### Table of crystals of space group R3m that contain selenium: band gap and maximum atomic spin moment

This table covers 10 crystals of space group R3m that contain selenium. For each, the band gap and maximum atomic spin moment were computed with PBE. CP2K was used. Band gaps calculated with PBE are usually smaller than measured ones.

```
crystal	band gap (eV)	max. spin moment of an atom (μB)
MgCr4Se8	0.000	3.32
LaFeSe3	0.000	3.09
Al3Fe3Se4O4	0.000	3.11
Rb4MoSeS3	0.311	1.61
Rb4MoSe3S	0.316	1.66
CrAgSe2	0.341	3.37
CrAgSeS	0.514	3.33
LiCrSeS	0.956	3.34
NaCrSeS	1.002	3.37
KCrSeS	1.098	3.40
```

For LiCrSeS 0.956 eV, NaCrSeS 1.002 eV, KCrSeS 1.098 eV, a single element moves down its group. Each step raises the band gap. When the crystals are compared, a larger band gap is usually matched by a larger maximum atomic spin moment. One exception is Rb4MoSe3S compared with MgCr4Se8: Rb4MoSe3S has the larger band gap of the two (0.316 eV against 0.000 eV), yet its maximum atomic spin moment is smaller (1.66 μB against 3.32 μB). If only the 6 crystals that contain sulfur are taken, the mean band gap is 0.700 eV. For the others, the mean is 0.085 eV.